The table lists the formation energy and lattice parameter a of 14 crystals of space group Im-3, calculated with PBE in VASP.

```json
[
  {"crystal": "NdMn4Bi12", "formation energy (eV/atom)": 0.07, "a (Å)": 9.98},
  {"crystal": "YCo4P12", "formation energy (eV/atom)": -0.55, "a (Å)": 7.79},
  {"crystal": "TmNi4Ge12", "formation energy (eV/atom)": -0.17, "a (Å)": 8.38},
  {"crystal": "CaV4Mn3O12", "formation energy (eV/atom)": -2.21, "a (Å)": 7.43},
  {"crystal": "LaFe4Sb12", "formation energy (eV/atom)": -0.23, "a (Å)": 9.18},
  {"crystal": "CaMn4Cu3O12", "formation energy (eV/atom)": -1.52, "a (Å)": 7.25},
  {"crystal": "SrV4Mn3O12", "formation energy (eV/atom)": -2.20, "a (Å)": 7.47},
  {"crystal": "MgV4Mn3O12", "formation energy (eV/atom)": -2.08, "a (Å)": 7.40},
  {"crystal": "LaCo4Si12", "formation energy (eV/atom)": -0.18, "a (Å)": 8.11},
  {"crystal": "TbCo4P12", "formation energy (eV/atom)": -0.55, "a (Å)": 7.79},
  {"crystal": "La12InCo6", "formation energy (eV/atom)": -0.17, "a (Å)": 10.17},
  {"crystal": "PrNi4Bi12", "formation energy (eV/atom)": -0.11, "a (Å)": 9.74},
  {"crystal": "TbMn4Sb12", "formation energy (eV/atom)": -0.09, "a (Å)": 9.31},
  {"crystal": "CaCu3Pt4O12", "formation energy (eV/atom)": -0.75, "a (Å)": 7.60}
]
```

Where the lattice parameter a is larger, the formation energy is usually higher too. La12InCo6 and TbMn4Sb12 do not follow this: La12InCo6 has the larger lattice parameter a (10.17 Å against 9.31 Å), but its formation energy is lower (-0.17 eV/atom against -0.09 eV/atom). MgV4Mn3O12 -2.08 eV/atom, CaV4Mn3O12 -2.21 eV/atom, SrV4Mn3O12 -2.20 eV/atom: with one element moving down its group, the formation energy goes up at some steps and down at others.